This table presents the defect formation energy and maximum gap near the Fermi level of 10 oxygen vacancies. The values were computed with PBEsol using VASP.

```
crystal       crystal structure                                               defect  defect formation energy (eV)  max. gap near the Fermi level (eV)
Ba2LaTaO6                  C2/m            O vacancy (4-fold site), cell of 29 atoms                          6.50                               2.977
TiSi3O8                    C2/m            O vacancy (site 3 of 3), cell of 35 atoms                          6.13                               0.835
SrSc2ZrO6                Pmc2_1            O vacancy (site 4 of 4), cell of 39 atoms                          6.00                               2.572
YGaO3                       R32   O vacancy (next to 2 Ga and 2 Y), cell of 39 atoms                          5.62                               1.667
SiGeO4                     Cmmm  O vacancy (next to 1 Ge and 2 Si), cell of 23 atoms                          4.82                               3.097
ScGa2InO6                 P-3m1  O vacancy (next to 1 Ga and 3 In), cell of 29 atoms                          4.38                               1.126
Zn3AlInO6                   R3m            O vacancy (site 6 of 6), cell of 32 atoms                          4.18                               1.029
MgZnO2                     P3m1            O vacancy (site 5 of 6), cell of 47 atoms                          3.84                               1.414
Li4Cd2SiGeO8                 Pm            O vacancy (site 4 of 6), cell of 31 atoms                          3.66                               2.485
ZrO2                   P4_2/nmc                          O vacancy, cell of 47 atoms                          0.61                               2.640
```

The maximum gap near the Fermi level ranges from 0.835 eV for the O vacancy in TiSi3O8 to 3.097 eV for the O vacancy in SiGeO4. Within this set, the maximum gap near the Fermi level does not follow the defect formation energy in any recognizable way.

Each defect is taken to be neutral, and its energy is for atoms exchanged with the pure elements.